## Calculated lattice parameter a, elastic constant C13 and elastic constant C33 for crystals of space group P3m1 that contain carbon

We calculated the lattice parameter a, elastic constant C13 and elastic constant C33 of 16 crystals of space group P3m1 that contain carbon with PET-OMat-S, using UPET, and collect the values below.

| crystal | a (Å) | C13 (GPa) | C33 (GPa) |
|---|---|---|---|
| Cr2Mo2CN3 | 2.806 | 185.1 | 737.0 |
| TaWMo2CN3 | 2.888 | 183.1 | 712.5 |
| Ti2SiCN2 | 2.941 | 115.9 | 534.0 |
| TiTa4NbC6 | 3.157 | 199.3 | 487.8 |
| NbSi4C5 | 3.133 | 87.2 | 447.9 |
| TaWSi2C4 | 3.166 | 120.2 | 442.2 |
| Hf2VCN2 | 3.179 | 133.6 | 430.2 |
| Si2SnC3 | 3.265 | 63.7 | 417.3 |
| HfSi2C3 | 3.240 | 72.3 | 411.6 |
| Si3Pb2C5 | 3.350 | 61.8 | 329.3 |
| CrFeCN | 3.284 | 154.4 | 240.1 |
| TiSiSnC | 3.318 | 61.5 | 239.9 |
| ZrGeSnC | 3.463 | 58.6 | 197.9 |
| TiWC2 | 3.551 | 92.9 | 171.1 |
| VInSnC | 3.521 | 60.8 | 141.0 |
| Ge4SnC | 3.910 | 39.2 | 125.5 |

As the elastic constant C33 grows, the lattice parameter a tends to fall, though not in every case. An exception appears between TiTa4NbC6 (elastic constant C33 487.8 GPa, lattice parameter a 3.157 Å) and NbSi4C5 (elastic constant C33 447.9 GPa, lattice parameter a 3.133 Å). The elastic constant C33 is higher for TiTa4NbC6, but its lattice parameter a is larger. The 5 crystals that contain nitrogen have a mean lattice parameter a of 3.020 Å, the others one of 3.370 Å.